Volume per atom, elastic constant C44 and formation energy across crystals of two elements

The table lists volume per atom, elastic constant C44 and formation energy for 19 crystals of two elements, all computed with r2SCAN+rVV10 in VASP 6.6.1.

\begin{tabular}{lrrrr}
\hline
crystal & structure & volume per atom (Å³) & C44 (GPa) & formation energy (eV/atom) \\
\hline
HgCl & I4/mmm & 26.948 & 9 & -0.7119 \\
HgTe & wurtzite & 35.006 & 10 & -0.1495 \\
MoSe2 & P6\_3/mmc & 20.703 & 15 & -0.7514 \\
WSe2 & P6\_3/mmc & 20.670 & 16 & -0.6068 \\
WS2 & P6\_3/mmc & 18.063 & 16 & -0.9708 \\
InSb & wurtzite & 34.768 & 17 & -0.1922 \\
PbSe & rock salt & 29.050 & 18 & -0.6767 \\
SnSb & rock salt & 28.543 & 20 & -0.0007 \\
HgS & zinc blende & 25.806 & 21 & -0.2258 \\
InSb & zinc blende & 34.757 & 30 & -0.2025 \\
GeSe & rock salt & 21.933 & 33 & -0.1732 \\
SnO & P4/nmm & 17.159 & 33 & -1.4518 \\
Mg2Sn & antifluorite & 25.648 & 39 & -0.2442 \\
WO3 & P4/nmm & 13.859 & 62 & -2.2744 \\
InN & zinc blende & 15.547 & 83 & -0.1661 \\
NiSi2 & fluorite & 12.925 & 89 & -0.3628 \\
ZrN & rock salt & 12.015 & 124 & -2.0718 \\
HfN & rock salt & 11.428 & 128 & -2.0702 \\
ZrC & rock salt & 13.024 & 166 & -1.0821 \\
\hline
\end{tabular}

ZrC has the highest elastic constant C44 (166 GPa), HgCl the lowest (9 GPa). Where the volume per atom is larger, the elastic constant C44 is mostly lower. InSb (zinc blende) breaks the pattern relative to MoSe2, with a larger volume per atom (34.757 Å³ vs 20.703 Å³) but a higher elastic constant C44 (30 GPa vs 15 GPa). The 3 crystals that contain nitrogen have a mean elastic constant C44 of 112 GPa, the others 37 GPa.